The degrees of spin polarisation near the Fermi level given below for 9 crystals that contain oxygen were obtained from RPBE calculations performed with SIESTA 5.4.2. Prior to these calculations, the geometries were optimised with PBE. We note that the mean atomic mass follows from the composition and was not computed.

| crystal | structure | mean atomic mass (u) | degree of spin polarisation (%) |
|---|---|---|---|
| Sc2MnFeO6 | R3 | 29.7 | 100 |
| VCrO3 | R-3 | 30.2 | 100 |
| TiNbO4 | I-4m2 | 34.1 | 76 |
| Cu2GeSnO6 | R3 | 41.4 | 100 |
| SrRuO3 | Imma | 47.3 | 53 |
| VWO4 | Cmmm | 49.8 | 73 |
| LaFeSO2 | P4/mmm | 51.8 | 56 |
| CaIrO3 | Cmcm | 56.1 | 8 |
| Co2PbCO | Fmmm | 70.6 | 3 |

Crystals with a higher degree of spin polarisation near the Fermi level generally have a lower mean atomic mass, although the trend is not without exceptions. A comparison of Cu2GeSnO6 and TiNbO4 runs against this tendency. Cu2GeSnO6 has the higher degree of spin polarisation near the Fermi level of the two (100 % against 76 %), while its mean atomic mass (41.4 u) is higher than that of TiNbO4 (34.1 u).